### Table of band gaps: crystals that contain oxygen

Below are calculated values of the band gaps for 13 crystals that contain oxygen. The method throughout was PBEsol, run in VASP. The crystal structures had been relaxed beforehand with PBE. The mean atomic mass given in the table is simply taken from the formula of each crystal.

```
crystal    structure  band gap (eV)  mean atomic mass (u)
HfO2        I4_1/amd            4.3                  70.2
GaBiO3          C2/m            1.7                  65.3
ZrTiPb2O6       I4mm            2.3                  64.9
BaSnO3           R32            1.0                  60.8
ZnCd2SnO4       Pmm2            0.8                  59.1
W3SO12          Pmmm            0.0                  48.5
PdO2          rutile            0.0                  46.1
LaYFe2O6      P4/mmm            0.0                  43.5
MgZn4CdO6       P3m1            0.3                  41.2
HfTi2VO8        Pmmm            0.0                  37.8
ZrTiO4        I4_1/a            3.1                  33.8
TiMnO3           R-3            1.0                  30.2
Al2SiSnO7         Cm            2.8                  28.4
```

Mean atomic mass and band gap do not appear to be connected in any clear way across these crystals.

Expect the PBEsol band gaps to fall short of measured values, as they usually do.